**The formation energy and lattice parameter a of crystals of space group Im-3**

Each of the 7 crystals of space group Im-3 in this table comes with its formation energy and lattice parameter a, as calculated with PBE in VASP 6.6.1.

| crystal | formation energy (eV/atom) | a (Å) |
|---|---|---|
| CaFe4Sb12 | −0.158 | 9.20 |
| PrFe4P12 | −0.618 | 7.82 |
| NdCo4P12 | −0.558 | 7.82 |
| PrFe4Sb12 | −0.197 | 9.19 |
| Y12Fe6Pb | −0.106 | 9.77 |
| NdFe4Sb12 | −0.193 | 9.18 |
| ErFe4Sb12 | −0.150 | 9.16 |

Of all the crystals here, Y12Fe6Pb has the highest formation energy (−0.106 eV/atom) and PrFe4P12 the lowest (−0.618 eV/atom). The lattice parameter a generally follows the formation energy. Crystals with a higher formation energy mostly show a larger lattice parameter a, even if not all of them do. ErFe4Sb12 and PrFe4Sb12 go against this trend. ErFe4Sb12 has the higher formation energy (−0.150 eV/atom against −0.197 eV/atom), yet its lattice parameter a is smaller, at 9.16 Å against 9.19 Å. On average, the formation energy is −0.174 eV/atom for the 4 crystals that contain antimony and −0.427 eV/atom for the others.